Here the calculated density, formation energy and mean nearest-neighbour distance are shown for 11 crystals that contain carbon. The values come from WC calculations carried out in Quantum ESPRESSO.

```
crystal	density (g/cm³)	formation energy (eV/atom)	mean nearest-neighbour distance (Å)
Zr2Ta2CN (P3m1)	10.7	-0.898	2.21
TaRuC2 (P-6)	11.5	0.373	2.09
GeC2N4 (Pn-3m)	1.6	0.237	1.29
ZrTiC2 (P4/nmm)	5.9	-0.869	2.16
TaNb3C4 (Pm-3m)	9.5	-0.641	2.23
TaVC2 (P-6)	10.1	-0.047	2.06
TaNbMo2C2 (P3m1)	10.4	-0.407	2.13
ZrTiC2 (P4/mmm)	5.9	-0.850	2.25
Sc3TlC (Pm-3m)	6.4	-0.715	2.44
SiGeC4N8 (P-43m)	1.4	0.005	1.28
ZrC (rock salt)	6.7	-0.954	2.34
```

The formation energy mostly runs against the mean nearest-neighbour distance, so that a larger mean nearest-neighbour distance tends to come with a lower formation energy. One exception is Sc3TlC compared with Zr2Ta2CN: its mean nearest-neighbour distance is larger, 2.44 Å against 2.21 Å, but its formation energy of -0.715 eV/atom is higher than the -0.898 eV/atom of Zr2Ta2CN. The comparison of TaRuC2 with SiGeC4N8 gives a further exception. Although TaRuC2 reaches a larger mean nearest-neighbour distance of 2.09 Å, compared with 1.28 Å for SiGeC4N8, its formation energy (0.373 eV/atom) is higher than that of SiGeC4N8 (0.005 eV/atom). The mean nearest-neighbour distance ranges from 1.28 Å for SiGeC4N8 to 2.44 Å for Sc3TlC. A similar mean nearest-neighbour distance does not mean a similar formation energy here. The mean nearest-neighbour distance is 2.09 Å for TaRuC2 and 2.13 Å for TaNbMo2C2, while the formation energy is 0.373 eV/atom and -0.407 eV/atom. It should be kept in mind that some of these crystals exist only on paper, and calculations of this kind cannot show whether all of them can be made.